For 17 films that contain chlorine, the ionisation energy, electron affinity and band gap given here were calculated with HSE06@PBE, using GPAW. Relaxation of the crystal structures had been carried out beforehand with r2SCAN.

| crystal | crystal structure | film | ionisation energy (eV) | electron affinity (eV) | band gap (eV) |
|---|---|---|---|---|---|
| Ba2PCl(11-20) | R-3m | 9.2 Å | 3.43 | 1.599 | 1.83 |
| InCl(100) | Cmcm | 6.4 Å | 5.71 | 3.219 | 2.49 |
| YTeCl(11-20) | P6_3mc | 4.2 Å | 6.15 | 3.223 | 2.93 |
| Rb2TeCl6(111) | Fm-3m | 6.1 Å | 6.62 | 3.106 | 3.52 |
| CsTlICl(110) | P4mm | 10.3 Å | 5.43 | 1.897 | 3.54 |
| CsGeBr2Cl(010) | Cm | 8.0 Å | 6.45 | 2.491 | 3.96 |
| CsGeCl3(11-20) | R3m | 7.7 Å | 6.41 | 2.292 | 4.12 |
| PbCl2(010) | Pnma | 4.5 Å | 7.93 | 3.660 | 4.27 |
| Cs2NaInCl6(110) | Fm-3m | 11.1 Å | 7.84 | 3.507 | 4.34 |
| Rb2ICl(110) | P4/mmm | 14.6 Å | 5.79 | 1.421 | 4.36 |
| KCl(110) | rock salt | 8.8 Å | 6.83 | 1.213 | 5.62 |
| YClO(100) | P4/nmm | 7.7 Å | 7.69 | 1.671 | 6.01 |
| RbCl(001) | rock salt | 13.4 Å | 7.02 | 1.010 | 6.01 |
| BaCl2(010) | Pnma | 9.4 Å | 7.66 | 1.403 | 6.26 |
| NaCl(001) | rock salt | 11.2 Å | 7.73 | 1.347 | 6.38 |
| KClO3(010) | P2_1/m | 8.4 Å | 7.71 | 0.969 | 6.74 |
| CaCl2(010) | Pnnm | 19.2 Å | 8.81 | 1.992 | 6.82 |

For most pairs of crystals in the table, the one with the higher ionisation energy also has the larger band gap. The tendency does not hold for PbCl2(010) and BaCl2(010). With an ionisation energy of 7.93 eV, PbCl2(010) exceeds BaCl2(010) (7.66 eV) in this respect, but its band gap of 4.27 eV is smaller than that of BaCl2(010), which is 6.26 eV. Among the crystals listed, CaCl2(010) has the largest band gap, at 6.82 eV, and Ba2PCl(11-20) the smallest, at 1.83 eV.